Comparison of lattice parameter a, formation energy and maximum zone-centre phonon frequency without LO shift across crystals of space group P-6m2 that contain tellurium

Listed below are 12 crystals of space group P-6m2 that contain tellurium with their lattice parameter a, formation energy and maximum zone-centre phonon frequency without LO shift. All values were computed with PET-OMat-S+D3(BJ) using UPET.

```
crystal,a (Å),formation energy (eV/atom),"max. phonon at Γ, no LO shift (cm⁻¹)"
WMoTe2S2,3.3150,-0.4798,436
MoTeSe,3.3822,-0.4589,337
Al2TeSe,3.9088,-0.4361,447
Ga2TeSe,3.9377,-0.4086,287
In2TeSe,4.1900,-0.3712,210
WMoTe2Se2,3.3865,-0.3577,336
GaTe,4.0957,-0.3127,277
GaInTe2,4.1980,-0.2873,269
InTe,4.3345,-0.2864,201
GaTlTeSe,4.0859,-0.2372,271
WMoTe4,3.5002,-0.1811,287
ZnPbTe2,4.3119,-0.1136,206
```

- Of all entries, InTe has the largest lattice parameter a, at 4.3345 Å. WMoTe2S2 has the smallest, at 3.3150 Å.
- A higher maximum zone-centre phonon frequency without LO shift generally goes with a smaller lattice parameter a.
- Al2TeSe and MoTeSe depart from this. Al2TeSe has the higher maximum zone-centre phonon frequency without LO shift (447 cm⁻¹ against 337 cm⁻¹), yet its lattice parameter a is larger (3.9088 Å against 3.3822 Å).